### Table of band gap and volume per atom for crystals that contain potassium

The band gap and volume per atom of 16 crystals that contain potassium were calculated with PBE+D3(BJ), using the unnamed plane-wave code, and are given in the table. Mean atomic mass is not a calculated result. It follows from the formula.

| crystal | band gap (eV) | mean atomic mass (u) | volume per atom (Å³) |
|---|---|---|---|
| KMgF3 (cubic perovskite) | 7.16 | 24.1 | 12.96 |
| KF (rock salt) | 6.17 | 29.0 | 19.11 |
| KCl (rock salt) | 5.20 | 37.3 | 30.73 |
| KBr (rock salt) | 4.48 | 59.5 | 35.36 |
| KI (rock salt) | 4.03 | 83.0 | 42.94 |
| KI (NiAs type) | 3.92 | 83.0 | 43.07 |
| KI (CsCl type) | 3.43 | 83.0 | 38.02 |
| KSrHfNbO6 (F-43m) | 2.52 | 49.4 | 13.47 |
| KTaO3 (cubic perovskite) | 2.20 | 53.6 | 12.84 |
| KPt4S8 (P-3m1) | 0.00 | 82.8 | 24.64 |
| KGe2 (P4/mmm) | 0.00 | 61.5 | 36.02 |
| KGe2 (Cmmm) | 0.00 | 61.5 | 28.25 |
| KP2 (CdI2 type) | 0.00 | 33.7 | 23.15 |
| KC2 (P6/mmm) | 0.00 | 21.0 | 9.86 |
| KS8 (Pmmm) | 0.00 | 32.8 | 23.89 |
| KBF3 (P3m1) | 0.00 | 21.4 | 14.85 |

In this set, volume per atom does not follow band gap in any clear way. Down the group, band gap falls at each step: KF 6.17 eV, KCl 5.20 eV, KBr 4.48 eV, KI (rock salt) 4.03 eV.